# Calculated surface energy and mean nearest-neighbour distance of films with (001) faces

This table covers 10 films with (001) faces. For each crystal it gives the surface energy and mean nearest-neighbour distance. The values come from calculations with MACE-MPA-0, run in MACE 0.3.16.

```json
[
  {"crystal": "Ag2SO4(001)", "crystal structure": "Fddd", "film": "9.2 Å", "surface energy (J/m²)": 0.285, "mean nearest-neighbour distance (Å)": 1.74},
  {"crystal": "CoS2(001)", "crystal structure": "Pa-3", "film": "10.8 Å", "surface energy (J/m²)": 0.434, "mean nearest-neighbour distance (Å)": 2.18},
  {"crystal": "TaP4(001)", "crystal structure": "C2/c", "film": "5.5 Å", "surface energy (J/m²)": 0.755, "mean nearest-neighbour distance (Å)": 2.25},
  {"crystal": "Al2Ga2GeO8(001)", "crystal structure": "C2/m", "film": "22.9 Å", "surface energy (J/m²)": 1.146, "mean nearest-neighbour distance (Å)": 1.85},
  {"crystal": "PaC2(001)", "crystal structure": "I4/mmm", "film": "15.2 Å", "surface energy (J/m²)": 1.872, "mean nearest-neighbour distance (Å)": 1.69},
  {"crystal": "Hf3C2N(001)", "crystal structure": "I4/mmm", "film": "20.6 Å", "surface energy (J/m²)": 1.980, "mean nearest-neighbour distance (Å)": 2.25},
  {"crystal": "CoRu3(001)", "crystal structure": "C2/m", "film": "9.1 Å", "surface energy (J/m²)": 2.607, "mean nearest-neighbour distance (Å)": 2.55},
  {"crystal": "PtRu2(001)", "crystal structure": "Immm", "film": "16.5 Å", "surface energy (J/m²)": 3.146, "mean nearest-neighbour distance (Å)": 2.67},
  {"crystal": "WMo(001)", "crystal structure": "P2_1/m", "film": "10.4 Å", "surface energy (J/m²)": 3.199, "mean nearest-neighbour distance (Å)": 2.67},
  {"crystal": "TaW2(001)", "crystal structure": "Fmmm", "film": "6.7 Å", "surface energy (J/m²)": 3.332, "mean nearest-neighbour distance (Å)": 2.79}
]
```

TaW2(001) has the highest surface energy in the table, at 3.332 J/m². Ag2SO4(001) has the lowest, at 0.285 J/m². Crystals with a higher surface energy mostly have a larger mean nearest-neighbour distance as well. Compare PaC2(001) with CoS2(001). The surface energy is higher for PaC2(001) (1.872 J/m² against 0.434 J/m²). The mean nearest-neighbour distance is smaller for PaC2(001) (1.69 Å against 2.18 Å). This runs against the tendency.